### Results for crystals that contain phosphorus: density of states near the Fermi level and mean nearest-neighbour distance

Below are the density of states near the Fermi level and mean nearest-neighbour distance of 9 crystals that contain phosphorus. All values come from rSCAN calculations run in VASP 6.6.1.

| crystal | structure | DOS within 0.2 eV of the Fermi level (states/eV per atom) | mean nearest-neighbour distance (Å) |
|---|---|---|---|
| Sc2PBr | P4/mmm | 1.15 | 2.897 |
| TaNb3P4 | Pmmm | 0.68 | 2.505 |
| TiTa3P4 | Pm-3m | 0.67 | 2.513 |
| Ta2NbP3 | P-3m1 | 0.58 | 2.516 |
| TaCr2WP4 | Amm2 | 0.39 | 2.372 |
| YP2 | P6/mmm | 0.36 | 2.608 |
| In2B3Sb4P | R3m | 0.32 | 2.319 |
| AlBPN | Pmm2 | 0.16 | 1.784 |
| MoP2 | Cmc2_1 | 0.16 | 2.261 |

In general, a higher density of states near the Fermi level goes with a larger mean nearest-neighbour distance in this table. The tendency does not hold for TaNb3P4 and YP2. Although TaNb3P4 has a higher density of states near the Fermi level (0.68 states/eV per atom against 0.36 states/eV per atom), its mean nearest-neighbour distance is smaller (2.505 Å against 2.608 Å). Whether each of these crystals can actually be made is not shown by such calculations, and some exist only on paper.